# Crystals of space group I4_1/amd that contain niobium and their calculated formation energy, mean nearest-neighbour distance and density

The formation energy, mean nearest-neighbour distance and density given below for 11 crystals of space group I4_1/amd that contain niobium come from calculations with MACE-MPA-0 in MACE 0.3.16. The mean atomic mass needs no calculation, as it follows from the formula alone.

| crystal | formation energy (eV/atom) | mean nearest-neighbour distance (Å) | mean atomic mass (u) | density (g/cm³) |
|---|---|---|---|---|
| NbBO4 | −2.6547 | 1.580 | 28 | 5.0 |
| NbB2 | −0.7248 | 2.004 | 38 | 6.8 |
| TiNbN2 | −1.3676 | 2.122 | 42 | 6.8 |
| GdNbO4 | −3.1767 | 1.951 | 52 | 5.6 |
| NbMoN2 | −0.4689 | 2.146 | 54 | 8.4 |
| LuNbO4 | −3.2004 | 1.929 | 55 | 6.4 |
| HfNbO4 | −3.0320 | 2.190 | 56 | 8.6 |
| TiNb | 0.0387 | 2.836 | 70 | 6.7 |
| TaNbN2 | −0.9224 | 2.187 | 75 | 11.3 |
| NbSe2 | −0.5814 | 2.562 | 84 | 6.2 |
| NbMo | −0.0679 | 2.793 | 94 | 9.3 |

There is a general tendency for the mean nearest-neighbour distance to be larger where the mean atomic mass is higher. A counterexample is LuNbO4, whose mean atomic mass (55 u) is higher than that of TiNbN2 (42 u) but whose mean nearest-neighbour distance (1.929 Å) is smaller than the value for TiNbN2 (2.122 Å).